We calculated the densities of states near the Fermi level of 13 crystals that contain sulfur with AM05, running the calculations in VASP. The table gathers the results. The structures used here were relaxed beforehand with PBE, another method. The mean atomic mass is listed for convenience. It is taken from the formula, not from the calculations.

\begin{tabular}{lrr}
\hline
crystal & DOS within 0.2 eV of the Fermi level (states/eV per atom) & mean atomic mass (u) \\
\hline
CaFeSO (Cmcm) & 0.66 & 36 \\
CaCuSO (Cmcm) & 0.60 & 38 \\
Na4Cd2CS2 (P4/mmm) & 0.40 & 44 \\
ZrCS (C2/m) & 0.25 & 45 \\
CaOsSO2 (P4/mmm) & 0.42 & 59 \\
WMoS6 (P4mm) & 0.25 & 59 \\
V2CuAuS4 (P-6m2) & 0.48 & 61 \\
CuSbS2 (R3m) & 0.55 & 62 \\
NiBiSO2 (P4mm) & 0.69 & 66 \\
Rb4Cd2CS2 (P4/mmm) & 0.67 & 71 \\
RhBiSO2 (P4mm) & 0.51 & 75 \\
GaAuTeS (R3m) & 0.13 & 107 \\
InAuTeS (R3m) & 0.08 & 118 \\
\hline
\end{tabular}

Plotting mean atomic mass against density of states near the Fermi level for these crystals would give no clear trend. Start by finding the ends of the range. NiBiSO2 has the highest density of states near the Fermi level in the table, 0.69 states/eV per atom, and InAuTeS has the lowest density of states near the Fermi level, 0.08 states/eV per atom.